Below are distance to the site's neighbours, change in volume per atom and substitution energy of 9 mercury-doped crystals, all computed with MACE-MPA-0 in MACE.

```json
[
  {"crystal": "Li7NbO6", "crystal structure": "R3", "defect": "Hg-doped, cell of 28 atoms", "mean distance to neighbours (Å)": 2.364, "change in volume (%)": 5.896, "substitution energy (eV)": 5.046},
  {"crystal": "Li2TaNbO6", "crystal structure": "R3", "defect": "Hg-doped, cell of 40 atoms", "mean distance to neighbours (Å)": 2.433, "change in volume (%)": 3.296, "substitution energy (eV)": 4.709},
  {"crystal": "TaNbAl6", "crystal structure": "C2/m", "defect": "Hg-doped, cell of 24 atoms", "mean distance to neighbours (Å)": 2.847, "change in volume (%)": 1.887, "substitution energy (eV)": 1.476},
  {"crystal": "In2Si2O7", "crystal structure": "C2/m", "defect": "Hg-doped, cell of 33 atoms", "mean distance to neighbours (Å)": 2.399, "change in volume (%)": 1.808, "substitution energy (eV)": 4.234},
  {"crystal": "YZn", "crystal structure": "CsCl type", "defect": "Hg-doped, cell of 32 atoms", "mean distance to neighbours (Å)": 3.169, "change in volume (%)": 0.892, "substitution energy (eV)": -0.247},
  {"crystal": "SrLi4S2Br2", "crystal structure": "P4/mmm", "defect": "Hg-doped, cell of 36 atoms", "mean distance to neighbours (Å)": 2.876, "change in volume (%)": 0.860, "substitution energy (eV)": 2.541},
  {"crystal": "ScAl2N3", "crystal structure": "P6_3mc", "defect": "Hg-doped, cell of 36 atoms", "mean distance to neighbours (Å)": 2.218, "change in volume (%)": 0.501, "substitution energy (eV)": 6.120},
  {"crystal": "InSb", "crystal structure": "zinc blende", "defect": "Hg-doped, cell of 32 atoms", "mean distance to neighbours (Å)": 2.838, "change in volume (%)": -0.128, "substitution energy (eV)": 0.435},
  {"crystal": "Li3TlTe3", "crystal structure": "Pm-3m", "defect": "Hg-doped, cell of 28 atoms", "mean distance to neighbours (Å)": 2.966, "change in volume (%)": -1.375, "substitution energy (eV)": 0.221}
]
```

- As distance to the site's neighbours rises, substitution energy mostly falls.
- Compare Hg-doped SrLi4S2Br2 with Hg-doped InSb. With 2.876 Å, Hg-doped SrLi4S2Br2 has the larger distance to the site's neighbours (against 2.838 Å), yet its substitution energy of 2.541 eV is higher than the 0.435 eV of Hg-doped InSb.
- Substitution energy ranges from -0.247 eV for Hg-doped YZn to 6.120 eV for Hg-doped ScAl2N3.
- The 3 entries that contain oxygen average 4.663 eV in substitution energy, against 1.758 eV for all other entries.

The defects are neutral. Their energies are for atoms exchanged with the pure elements.